Listed below are the density of states near the Fermi level, maximum shift of a host atom and outward shift of the neighbours of 19 tantalum vacancies, each computed at the PBE level with VASP.

| crystal | crystal structure | defect | DOS within 0.4 eV of the Fermi level (states/eV per atom) | max. shift of a host atom (Å) | mean outward shift of neighbours (Å) |
|---|---|---|---|---|---|
| ZrTaC2 | R-3m | Ta vacancy, cell of 27 atoms | 0.255 | 0.119 | 0.11 |
| TaN | NiAs type | Ta vacancy, cell of 35 atoms | 0.235 | 0.110 | 0.09 |
| TaNbN2 | Cm | Ta vacancy (3-fold site), cell of 23 atoms | 0.265 | 0.093 | 0.08 |
| ZrTa2C3 | P-3m1 | Ta vacancy, cell of 23 atoms | 0.258 | 0.072 | 0.06 |
| HfTa2C3 | P-3m1 | Ta vacancy, cell of 23 atoms | 0.251 | 0.072 | 0.06 |
| TaMoN2 | P6_3/mmc | Ta vacancy, cell of 31 atoms | 0.362 | 0.184 | 0.06 |
| Ta2NbC3 | Immm | Ta vacancy, cell of 29 atoms | 0.272 | 0.116 | 0.05 |
| Ta3NbC4 | R-3m | Ta vacancy (site 1 of 2), cell of 31 atoms | 0.322 | 0.086 | 0.04 |
| HfTa4C5 | Immm | Ta vacancy (site 1 of 2), cell of 29 atoms | 0.256 | 0.081 | 0.04 |
| Hf2Ta3C5 | R-3m | Ta vacancy (site 2 of 2), cell of 29 atoms | 0.231 | 0.069 | 0.04 |
| ZrTa4C5 | R-3m | Ta vacancy (site 1 of 2), cell of 29 atoms | 0.262 | 0.092 | 0.04 |
| TaVC2 | R-3m | Ta vacancy, cell of 27 atoms | 0.389 | 0.150 | 0.01 |
| TaAl | R-3m | Ta vacancy, cell of 31 atoms | 0.697 | 0.057 | 0.00 |
| ZrTa3Si2 | Pmc2_1 | Ta vacancy (next to 4 Si, 7 Ta and 4 Zr), cell of 23 atoms | 0.567 | 0.124 | 0.00 |
| Ta8C5 | R-3m | Ta vacancy (4-fold site), cell of 25 atoms | 0.442 | 0.086 | -0.01 |
| ZrTa2Si6 | C222 | Ta vacancy, cell of 35 atoms | 0.300 | 0.140 | -0.05 |
| Ta3Al5 | P4/mmm | Ta vacancy (site 3 of 3), cell of 31 atoms | 0.385 | 0.063 | -0.05 |
| TiTaAl3Ag | Amm2 | Ta vacancy, cell of 35 atoms | 0.525 | 0.134 | -0.06 |
| ZrTaB2 | R-3m | Ta vacancy, cell of 27 atoms | 0.400 | 0.116 | -0.11 |

Of the crystals in the table, the Ta vacancy in TaAl had the highest density of states near the Fermi level (0.697 states/eV per atom) and the Ta vacancy in Hf2Ta3C5 the lowest density of states near the Fermi level (0.231 states/eV per atom). The density of states near the Fermi level tended to be lower where the outward shift of the neighbours was larger, with some exceptions.

For the Ta vacancy in TaNbN2 and the Ta vacancy in Hf2Ta3C5, the relation was reversed: the Ta vacancy in TaNbN2 had the larger outward shift of the neighbours (0.08 Å, compared with 0.04 Å), yet its density of states near the Fermi level (0.265 states/eV per atom) was higher than that of the Ta vacancy in Hf2Ta3C5 (0.231 states/eV per atom). A further exception was found for the Ta vacancy in TaMoN2 and the Ta vacancy in HfTa4C5. Although the outward shift of the neighbours of the Ta vacancy in TaMoN2 was larger (0.06 Å vs. 0.04 Å), its density of states near the Fermi level of 0.362 states/eV per atom was higher than the 0.256 states/eV per atom of the Ta vacancy in HfTa4C5.